Table of densities of states near the Fermi level for crystals of three elements

Here are 12 crystals of three elements with their densities of states near the Fermi level, calculated with r2SCAN+rVV10 using the unnamed plane-wave code. All structures had been relaxed beforehand with PBE. Unlike the other columns, the mean atomic mass is simply worked out from the formula.

| crystal | structure | DOS within 0.2 eV of the Fermi level (states/eV per atom) | mean atomic mass (u) |
|---|---|---|---|
| AlAg6Pb | Pmm2 | 0.269 | 110 |
| Be3CuO4 | Amm2 | 0.269 | 19 |
| CuAu5Sn2 | Pmm2 | 0.279 | 161 |
| Ni2SiGe | Pmc2_1 | 0.285 | 55 |
| CuPd5Sn2 | Pmm2 | 0.378 | 104 |
| Al4NiCu2 | R3m | 0.418 | 42 |
| Pd4SiGe | P-6m2 | 0.456 | 88 |
| ZnNiSn8 | C222 | 0.459 | 107 |
| Al2Ni3Cu3 | R-3m | 0.506 | 53 |
| Zr2Hf2N3 | R3m | 0.634 | 83 |
| Co4SiGe | P-6m2 | 0.847 | 56 |
| FeCoNi | P3m1 | 0.950 | 58 |

For these crystals, the density of states near the Fermi level does not follow the mean atomic mass in any obvious way.